In the table, calculated values of the Poisson's ratio, volume per atom and longitudinal speed of sound are given for 6 crystals that contain germanium. The calculations were performed with VASP 6.6.1 at the PBEsol level.

| crystal | structure | Poisson's ratio | volume per atom (Å³) | longitudinal speed of sound (km/s) |
|---|---|---|---|---|
| HfSiGe2O8 | Cmmm | 0.26 | 9.7 | 7.79 |
| HfSi2GeO8 | C222 | 0.35 | 10.4 | 7.27 |
| ZrHfTiGeO8 | P2 | 0.38 | 12.5 | 6.66 |
| Si2Ge | I-4m2 | 0.22 | 21.0 | 6.93 |
| SiGe | Cm | 0.21 | 21.3 | 6.28 |
| CsGeBr3 | cubic perovskite | 0.27 | 32.6 | 3.20 |

Among the crystals listed, the volume per atom is largest for CsGeBr3, at 32.6 Å³, and smallest for HfSiGe2O8, at 9.7 Å³. The longitudinal speed of sound and the volume per atom are found to change in opposite directions in most cases. A departure from this tendency is seen for Si2Ge and ZrHfTiGeO8. Although the longitudinal speed of sound of Si2Ge (6.93 km/s) is higher than that of ZrHfTiGeO8 (6.66 km/s), its volume per atom is larger, at 21.0 Å³ against 12.5 Å³. For the 3 entries that contain oxygen, the volume per atom averages 10.9 Å³. The remaining entries average 25.0 Å³.